We start from 19 crystals of three elements. For each of them the table gives the density and volume per atom, calculated at the PBE+D4 level with CP2K.

| crystal | density (g/cm³) | volume per atom (Å³) |
|---|---|---|
| Al2PN (P3m1) | 2.772 | 14.819 |
| Al3SbP2 (P3m1) | 3.187 | 22.981 |
| Al2SbP (Pmn2_1) | 3.533 | 24.288 |
| BaSr2Cl6 (P-6) | 3.602 | 26.905 |
| LiCuBr2 (P-4m2) | 4.313 | 22.169 |
| SbPO4 (P2_1/m) | 4.418 | 13.575 |
| Al4GaSb5 (Imm2) | 4.486 | 29.112 |
| CuBiCl4 (C2/m) | 4.496 | 25.504 |
| CsTlBr3 (cubic perovskite) | 4.837 | 39.619 |
| In5AsP4 (I-4m2) | 4.866 | 26.374 |
| In5AsP4 (Imm2) | 4.867 | 26.367 |
| Ga4As3P (P3m1) | 4.991 | 22.235 |
| In3SbP2 (P3m1) | 5.082 | 28.761 |
| Ba3BiP (P6_3/mmc) | 5.214 | 41.522 |
| Ga4As3N (P3m1) | 5.375 | 19.992 |
| Zn2TeSe (P-4m2) | 5.443 | 25.726 |
| SrCd2As2 (P-3m1) | 5.965 | 25.738 |
| Ba3BiN (P6_3/mmc) | 6.048 | 34.866 |
| LiMg2Au (Heusler) | 6.062 | 17.293 |

Knowing the density of a crystal here tells us little about its volume per atom. A crystal's density is its mean atomic mass divided by its volume per atom. For masses in u and volumes in Å³, the conversion factor to g/cm³ is 1.6605. If we take only the 4 crystals that contain aluminium, we find a mean density of 3.494 g/cm³, compared with 5.039 g/cm³ for all others. No crystal in the table exceeds LiMg2Au in density (6.062 g/cm³), and none falls below Al2PN (2.772 g/cm³). CsTlBr3 (4.837 g/cm³) and In5AsP4 (Imm2) (4.867 g/cm³) are close in density, yet they stand well apart in volume per atom, at 39.619 Å³ and 26.367 Å³.